# Debye temperature, longitudinal speed of sound and Poisson's ratio for crystals that contain magnesium

Each row is one of 11 crystals that contain magnesium. The columns hold Debye temperature, longitudinal speed of sound and Poisson's ratio. The values come from MACE-MPA-0 calculations run in MACE.

| crystal | elastic Debye temperature (K) | longitudinal speed of sound (km/s) | Poisson's ratio |
|---|---|---|---|
| Mg3Cu4O7 (R3m) | 347.0 | 5.9 | 0.41 |
| MgZn3Cd2O6 (P31m) | 327.3 | 5.2 | 0.37 |
| MgMn2GaNi4 (R-3m) | 353.2 | 5.2 | 0.36 |
| MgNi5Te6 (P-31m) | 230.3 | 3.9 | 0.35 |
| MgS2 (C2/m) | 365.9 | 6.2 | 0.35 |
| Mg3InB (Pm-3m) | 303.7 | 4.9 | 0.34 |
| MgZn4S5 (I-4) | 335.8 | 5.4 | 0.32 |
| Mg2Zn3Se4S (R3m) | 267.3 | 4.5 | 0.32 |
| MgAl2N2 (R-3m) | 720.1 | 9.0 | 0.30 |
| Mg6ZnCdSe8 (C2/m) | 332.2 | 4.8 | 0.26 |
| MgHf4Al6Au (C2/m) | 393.1 | 5.4 | 0.25 |

The longitudinal speed of sound ranges from 3.9 km/s for MgNi5Te6 to 9.0 km/s for MgAl2N2. A higher Debye temperature tends to go with a higher longitudinal speed of sound. MgMn2GaNi4 and MgZn4S5 run against this tendency. The Debye temperature of MgMn2GaNi4 is higher, at 353.2 K against 335.8 K. Yet its longitudinal speed of sound is lower, at 5.2 km/s against 5.4 km/s.